# Elastic constant C33, bulk modulus and c-axis lattice thermal conductivity at 300 K across crystals of space group P3m1

Here we have 9 crystals of space group P3m1, and the table gives their elastic constant C33, bulk modulus and c-axis lattice thermal conductivity at 300 K as we calculate them with PET-MAD-S 1.6 in UPET.

| crystal | C33 (GPa) | bulk modulus (GPa) | c-axis lattice thermal conductivity at 300 K (W/(m K)) |
|---|---|---|---|
| Al3Ga3Sb5As | 116.66 | 54 | 17.9 |
| MgZn3Te2Se2 | 97.79 | 47 | 7.3 |
| Ga2InP3 | 153.48 | 73 | 30.6 |
| GaIn2SbAs2 | 100.99 | 52 | 9.4 |
| Al2BAsP2 | 221.74 | 93 | 51.5 |
| Al2GaP3 | 163.47 | 80 | 35.0 |
| GaB2SbAs2 | 229.71 | 96 | 35.8 |
| SiC | 520.89 | 199 | 363.1 |
| Al2SbAs | 127.37 | 58 | 32.2 |

The table shows a clear tendency. Crystals whose bulk modulus is higher mostly have a c-axis lattice thermal conductivity at 300 K that is higher too. Compare Ga2InP3 with Al2SbAs. With 73 GPa against 58 GPa, Ga2InP3 has the higher bulk modulus, yet its c-axis lattice thermal conductivity at 300 K of 30.6 W/(m K) comes out lower than the 32.2 W/(m K) we find for Al2SbAs. If we scan the c-axis lattice thermal conductivity at 300 K column, SiC comes out on top and MgZn3Te2Se2 ends up at the bottom.